### Table of effective hole mass and band gap for crystals that contain silicon

For 6 crystals that contain silicon I calculated the effective hole mass and band gap with WC, using Quantum ESPRESSO, and collected the results below.

| crystal | structure | hole mass (mₑ) | band gap (eV) |
|---|---|---|---|
| ZnSiN2 | P3m1 | 0.60 | 0.7 |
| VCoSi | half-Heusler | 0.67 | 0.6 |
| SiO2 | Ama2 | 4.29 | 5.8 |
| TiSiC2 | R3m | 1.36 | 1.2 |
| HfSiC2 | P6_3mc | 1.32 | 1.0 |
| ZrSiC2 | P6_3mc | 0.97 | 0.8 |

The largest band gap belongs to SiO2 (5.8 eV), the smallest to VCoSi (0.6 eV). There is a rough trend. A larger band gap usually comes with a larger effective hole mass. ZnSiN2 and VCoSi go against this. ZnSiN2 has the larger band gap of the two (0.7 eV against 0.6 eV), yet its effective hole mass is smaller: 0.60 mₑ against 0.67 mₑ.